This table covers 8 crystals that contain caesium. Its columns hold the volume per atom, density and formation energy, which we obtain from PET-OMat-S calculations in UPET. The column of mean atomic mass needs no calculation. We read it off the formula.

| crystal | volume per atom (Å³) | density (g/cm³) | formation energy (eV/atom) | mean atomic mass (u) |
|---|---|---|---|---|
| CsSb (P2_12_12_1) | 49.87 | 4.24 | -0.46 | 127 |
| CsRbTi4P2C2 (I4mm) | 24.42 | 3.37 | -0.43 | 50 |
| CsTaS3 (P6_3mc) | 30.05 | 4.53 | -1.17 | 82 |
| Cs3BiSbCl9 (P3m1) | 36.70 | 3.39 | -1.65 | 75 |
| Cs3Bi (Fm-3m) | 54.01 | 4.67 | -0.32 | 152 |
| Cs2SnPbI6 (Pmn2_1) | 47.90 | 4.69 | -1.13 | 135 |
| Cs2AuSbCl6 (Fm-3m) | 31.60 | 4.19 | -1.35 | 80 |
| Cs3BiSbI9 (P3m1) | 50.53 | 4.39 | -1.07 | 134 |

Of all entries, Cs2SnPbI6 shows the highest density (4.69 g/cm³), while CsRbTi4P2C2 shows the lowest density (3.37 g/cm³). The mean atomic mass and the density mostly go up together in this table. CsSb and CsTaS3 break the tendency. The mean atomic mass is higher for CsSb (127 u, against 82 u), while the density is lower for CsSb (4.24 g/cm³, against 4.53 g/cm³). Density divides the mean atomic mass by the volume per atom. For CsSb the volume is 49.87 Å³, for CsTaS3 it is 30.05 Å³. This larger volume is why CsSb is the less dense of the two, even with its heavier atoms.